Calculated outward shift of the neighbours and maximum shift of a host atom of germanium vacancies in crystals that contain germanium

Listed here are 17 germanium vacancies in crystals that contain germanium together with their outward shift of the neighbours and maximum shift of a host atom, as calculated in GPAW at the PBE level.

```
crystal    crystal structure                                       defect  mean outward shift of neighbours (Å)  max. shift of a host atom (Å)
Si5Ge6Sn                P3m1   Ge vacancy (site 4 of 6), cell of 35 atoms                                 −0.62                           2.09
Ge5C                    C2/m   Ge vacancy (site 4 of 5), cell of 23 atoms                                 −0.39                           0.73
Si2GeC                  P3m1   Ge vacancy (site 2 of 3), cell of 35 atoms                                 −0.46                           0.53
Ge3N4                   P31c   Ge vacancy (site 2 of 2), cell of 27 atoms                                  0.06                           0.48
Si6Ge5C                 P3m1   Ge vacancy (site 1 of 5), cell of 35 atoms                                 −0.43                           0.45
SiGe4                   C2/m   Ge vacancy (site 4 of 4), cell of 29 atoms                                 −0.32                           0.45
SiGe15                  P3m1  Ge vacancy (site 3 of 15), cell of 47 atoms                                 −0.32                           0.41
Si5Ge5Sn2               P3m1   Ge vacancy (site 1 of 5), cell of 35 atoms                                 −0.25                           0.37
Ge2SnTe3                  Cm   Ge vacancy (site 1 of 2), cell of 23 atoms                                  0.07                           0.35
Si8Ge3Sn                P3m1   Ge vacancy (site 1 of 3), cell of 35 atoms                                 −0.31                           0.34
SiGe                    P3m1  Ge vacancy (next to 4 Ge), cell of 23 atoms                                 −0.24                           0.33
Si3Ge3N8                  Pm   Ge vacancy (site 1 of 3), cell of 27 atoms                                 −0.03                           0.20
Li2Be2GeS               P4mm                 Ge vacancy, cell of 23 atoms                                 −0.18                           0.19
SiGe5N8                  I-4   Ge vacancy (site 2 of 2), cell of 27 atoms                                  0.03                           0.14
Si4GeC3                P-43m                 Ge vacancy, cell of 31 atoms                                 −0.12                           0.12
Si2GeN4                   Cc                 Ge vacancy, cell of 27 atoms                                  0.02                           0.10
MoGe2                   Pnma  Ge vacancy (10-fold site), cell of 23 atoms                                  0.00                           0.10
```

Where the outward shift of the neighbours is larger, the maximum shift of a host atom is usually smaller, although the relation is not strict. The tendency does not hold for the Ge vacancy in Ge3N4 and the Ge vacancy in SiGe. Although the Ge vacancy in Ge3N4 has a larger outward shift of the neighbours (0.06 Å, against −0.24 Å for the Ge vacancy in SiGe), its maximum shift of a host atom of 0.48 Å is larger than the 0.33 Å of the Ge vacancy in SiGe. Crystals that contain tin, of which there are 4, have a mean maximum shift of a host atom of 0.79 Å. The rest average 0.33 Å.